For 7 crystals of space group Immm, the density of states near the Fermi level, Fermi velocity and maximum atomic spin moment were calculated with PBEsol using GPAW, and the results are given below. The column for the mean atomic mass is derived from the chemical formula of each crystal.

<table>
<tr><th>crystal</th><th>mean atomic mass (u)</th><th>DOS within 0.2 eV of the Fermi level (states/eV per atom)</th><th>mean Fermi velocity (×10⁵ m/s)</th><th>max. spin moment of an atom (μB)</th></tr>
<tr><td>Fe3Co</td><td>57</td><td>0.636</td><td>3.80</td><td>2.57</td></tr>
<tr><td>Co2Pd</td><td>75</td><td>1.103</td><td>2.91</td><td>1.79</td></tr>
<tr><td>AlCo2Rh</td><td>62</td><td>1.004</td><td>2.44</td><td>1.62</td></tr>
<tr><td>AlCo2Ir</td><td>84</td><td>1.027</td><td>2.34</td><td>1.57</td></tr>
<tr><td>CoMo3</td><td>87</td><td>1.081</td><td>3.52</td><td>1.06</td></tr>
<tr><td>Ni2Pd</td><td>75</td><td>1.610</td><td>2.50</td><td>0.75</td></tr>
<tr><td>CoIr2</td><td>148</td><td>1.127</td><td>4.06</td><td>0.74</td></tr>
</table>

The largest maximum atomic spin moment in the table is found for Fe3Co (2.57 μB), the smallest for CoIr2 (0.74 μB). A tendency is seen for the mean atomic mass to be lower where the maximum atomic spin moment is larger. An exception to this tendency is AlCo2Ir: its maximum atomic spin moment is larger than that of Ni2Pd (1.57 μB against 0.75 μB), yet its mean atomic mass is higher (84 u against 75 u).